Calculations with r2SCAN+rVV10 in VASP supply the mean nearest-neighbour distance and band gap of the 11 crystals of space group P-4m2 gathered in the following table.

<table>
<tr><th>crystal</th><th>mean nearest-neighbour distance (Å)</th><th>band gap (eV)</th></tr>
<tr><td>ScAlN2</td><td>1.97</td><td>2.5</td></tr>
<tr><td>LaNbO4</td><td>2.17</td><td>1.7</td></tr>
<tr><td>GaAlAs2</td><td>2.45</td><td>1.5</td></tr>
<tr><td>Zn2TeS</td><td>2.44</td><td>1.4</td></tr>
<tr><td>Al5GaSb6</td><td>2.67</td><td>1.2</td></tr>
<tr><td>GaInAsP</td><td>2.47</td><td>0.9</td></tr>
<tr><td>V2Fe2BiAs</td><td>2.44</td><td>0.5</td></tr>
<tr><td>Ti2NiPtGe2</td><td>2.47</td><td>0.4</td></tr>
<tr><td>Ga2SbAs</td><td>2.52</td><td>0.3</td></tr>
<tr><td>Ga2PN</td><td>2.10</td><td>0.0</td></tr>
<tr><td>HfSiC2</td><td>1.99</td><td>0.0</td></tr>
</table>

The mean nearest-neighbour distance ranges from 1.97 Å for ScAlN2 to 2.67 Å for Al5GaSb6. No clear connection between the mean nearest-neighbour distance and the band gap appears in these data. Despite almost equal mean nearest-neighbour distances, 1.97 Å for ScAlN2 and 1.99 Å for HfSiC2, the two differ clearly in band gap: 2.5 eV against 0.0 eV.